**The band gap, surface energy, ionisation energy and mean nearest-neighbour distance of films with (110) faces that contain bromine**

The table below listed the band gap, surface energy, ionisation energy and mean nearest-neighbour distance of 8 films with (110) faces that contain bromine, all calculated with PBE in VASP 6.6.1.

```
crystal          crystal structure    film  band gap (eV)  surface energy (J/m²)  ionisation energy (eV)  mean nearest-neighbour distance (Å)
Rb2BrCl(110)                P4/mmm   8.7 Å          3.786                    0.2                     5.3                                3.466
RbBr(110)                rock salt  12.4 Å          3.659                    0.2                     5.4                                3.429
Li2BrCl(110)                P4/mmm  10.7 Å          5.332                    0.1                     6.9                                2.542
Na2BrF(110)                 P4/mmm  11.2 Å          4.427                   −0.1                     6.5                                2.536
NaBr(110)                rock salt  10.6 Å          3.554                    0.3                     5.9                                2.934
K2BrCl(110)                 P4/mmm   6.6 Å          4.596                    0.1                     6.1                                3.196
Cs2SnI4Br2(110)               Imm2   6.9 Å          0.915                    0.0                     5.8                                3.025
CsRbSnBr6(110)               F-43m  15.7 Å          1.494                    0.1                     6.6                                2.899
```

The ionisation energy was highest for Li2BrCl(110) and lowest for Rb2BrCl(110), with values of 6.9 eV and 5.3 eV. When the crystals were compared by mean nearest-neighbour distance and by ionisation energy, a larger mean nearest-neighbour distance was mostly matched by a lower ionisation energy. Comparing Li2BrCl(110) with Na2BrF(110) gave a counterexample. The mean nearest-neighbour distance of Li2BrCl(110), 2.542 Å, was larger than that of Na2BrF(110), 2.536 Å, whereas its ionisation energy, 6.9 eV, was higher than the 6.5 eV found for Na2BrF(110).